### Calculated band gap, effective electron mass and formation energy for a set of crystals of four elements

Listed below are 6 crystals of four elements together with their band gap, effective electron mass and formation energy. These quantities were computed with PBEsol, and the calculations were run in VASP 6.6.1. Computations of this nature leave open whether every one of these crystals can be produced, and a number of them remain theoretical.

```
crystal     structure  band gap (eV)  electron mass (mₑ)  formation energy (eV/atom)
YSc2Al2N5        R-3m           0.32                 0.3                      -1.633
Li5AgSO2       P4/mmm           2.47                 0.7                      -1.414
Al4Sb2AsP       P-42m           0.57                 0.2                      -0.256
SrCaTi2O6        Amm2           2.04                 0.6                      -3.253
Cu4BiSb3S8         Pm           0.54                 0.6                      -0.300
Si2SnCO8         P3m1           2.67                 0.8                      -1.913
```

A larger band gap is, for the most part, accompanied by a larger effective electron mass. Al4Sb2AsP and YSc2Al2N5 do not follow the tendency. The band gap is 0.57 eV for Al4Sb2AsP and 0.32 eV for YSc2Al2N5, so larger for Al4Sb2AsP, while the effective electron mass of Al4Sb2AsP (0.2 mₑ) is smaller than that of YSc2Al2N5 (0.3 mₑ). Of all the entries, Si2SnCO8 shows the largest band gap (2.67 eV), while YSc2Al2N5 shows the smallest band gap (0.32 eV).